### Data set on point defects in crystals that contain antimony, with defect formation energy and maximum shift of a host atom

This entry records defect formation energy and maximum shift of a host atom of 14 point defects in crystals that contain antimony. The values were calculated with MACE-MPA-0, using MACE.

| crystal | crystal structure | defect | defect formation energy (eV) | max. shift of a host atom (Å) |
|---|---|---|---|---|
| ThSbSe | P4/nmm | Se vacancy, cell of 23 atoms | 4.209 | 0.08 |
| Hf2GaSb3 | P-4m2 | Sb vacancy (9-fold site), cell of 23 atoms | 2.659 | 0.04 |
| AlInSbAs | R3m | As interstitial, cell of 29 atoms | 1.961 | 1.31 |
| AlGaIn2SbAs3 | Pm | Sb vacancy, cell of 31 atoms | 1.609 | 0.77 |
| Al3Sb2As | P-4m2 | Al interstitial, cell of 25 atoms | 1.593 | 0.10 |
| Ru2SbP | Pmn2_1 | P interstitial, cell of 33 atoms | 1.507 | 0.66 |
| Al2InSb3 | P3m1 | In-on-Sb antisite (next to 1 Al and 3 In), cell of 24 atoms | 1.114 | 0.09 |
| In3Sb2P | P3m1 | In-on-Sb antisite (site 1 of 2), cell of 24 atoms | 0.936 | 0.07 |
| Ga2SbP | R3m | H interstitial, cell of 29 atoms | 0.715 | 0.79 |
| GaSb | zinc blende | Sb-on-Ga antisite, cell of 32 atoms | 0.700 | 0.20 |
| ZrHf2Ni4Sb4 | I-42m | Sb interstitial, cell of 34 atoms | 0.645 | 0.18 |
| Al3InSb2P2 | Cm | In-on-Al antisite (site 1 of 3), cell of 32 atoms | 0.550 | 0.16 |
| GeSb2Te4 | R-3m | Sb vacancy, cell of 27 atoms | 0.375 | 0.12 |
| BiSbTe3 | – | Bi-on-Sb antisite, sheet, cell of 20 atoms | -0.287 | 0.11 |

In maximum shift of a host atom, the table spanned 0.04 Å (the Sb vacancy in Hf2GaSb3) to 1.31 Å (the As interstitial in AlInSbAs). Across these crystals, the maximum shift of a host atom showed no clear dependence on the defect formation energy. Only neutral defects were considered. Their energies assume exchange of atoms with the pure elements.